We calculate the lattice parameter a and density of 10 crystals of space group I-4 that contain selenium with PET-OMAD-S, using UPET 0.3.1, and collect the results in the table below. Unlike the other columns, the mean atomic mass results from the formula alone.

```
crystal     a (Å)  mean atomic mass (u)  density (g/cm³)
InTlCu2Se4   5.80                  95.3             6.43
ZnHgSiSe4    5.43                  87.1             6.00
Al2CuAuSe4   5.69                  78.8             5.81
AlInHgSe4    5.89                  94.0             5.77
GaInCu2Se4   5.67                  78.4             5.72
Ga2CuAgSe4   5.73                  78.3             5.69
In2CdSe4     5.86                  94.0             5.53
CdCu2SiSe4   5.61                  72.9             5.50
Ca2WSeO8     5.14                  39.2             5.19
ZnAlGaSe4    5.51                  68.3             4.82
```

Sorting by mean atomic mass, we find that the lattice parameter a mostly rises along with it. A comparison of ZnHgSiSe4 and Ga2CuAgSe4 runs against this tendency. ZnHgSiSe4 has the higher mean atomic mass of the two (87.1 u against 78.3 u), while its lattice parameter a (5.43 Å) is smaller than that of Ga2CuAgSe4 (5.73 Å).

AlInHgSe4 gives the largest lattice parameter a, 5.89 Å. At the other end, Ca2WSeO8 gives 5.14 Å. Averaging over the 4 crystals that contain indium, we obtain a lattice parameter a of 5.80 Å. The remaining crystals average 5.52 Å.